## Table of maximum zone-centre phonon frequency without LO shift and mean nearest-neighbour distance for crystals that contain germanium

The table below lists maximum zone-centre phonon frequency without LO shift and mean nearest-neighbour distance for 10 crystals that contain germanium, calculated with GFN1-xTB in tblite 0.8.0.

<table>
<tr><th>crystal</th><th>structure</th><th>max. phonon at Γ, no LO shift (cm⁻¹)</th><th>mean nearest-neighbour distance (Å)</th></tr>
<tr><td>GeC</td><td>Pnnm</td><td>955.92</td><td>1.7904</td></tr>
<tr><td>Ge5SnC2</td><td>P3m1</td><td>706.38</td><td>2.2270</td></tr>
<tr><td>Ge7Sn8C</td><td>F-43m</td><td>449.19</td><td>2.4856</td></tr>
<tr><td>Si5Ge7</td><td>P3</td><td>407.37</td><td>2.4572</td></tr>
<tr><td>SiGe5</td><td>P-62m</td><td>370.64</td><td>2.4771</td></tr>
<tr><td>SiGe2Sn3</td><td>Cm</td><td>363.85</td><td>2.5271</td></tr>
<tr><td>Si5Ge8Sn3</td><td>Cm</td><td>357.69</td><td>2.4726</td></tr>
<tr><td>Si4Ge7Sn3</td><td>R3m</td><td>345.42</td><td>2.4909</td></tr>
<tr><td>Si3Ge4Sn</td><td>P-4m2</td><td>343.47</td><td>2.4782</td></tr>
<tr><td>Ge5Sn</td><td>P-62m</td><td>238.08</td><td>2.5138</td></tr>
</table>

Maximum zone-centre phonon frequency without LO shift generally runs against mean nearest-neighbour distance: crystals whose mean nearest-neighbour distance is larger mostly have a lower maximum zone-centre phonon frequency without LO shift. An exception: Ge7Sn8C has a mean nearest-neighbour distance of 2.4856 Å against 2.4726 Å for Si5Ge8Sn3, so the larger value, but a maximum zone-centre phonon frequency without LO shift of 449.19 cm⁻¹ against 357.69 cm⁻¹, which is higher. SiGe2Sn3 and Si3Ge4Sn also break the tendency. SiGe2Sn3 has the larger mean nearest-neighbour distance of the two, 2.5271 Å against 2.4782 Å, but its maximum zone-centre phonon frequency without LO shift of 363.85 cm⁻¹ is higher than the 343.47 cm⁻¹ of Si3Ge4Sn.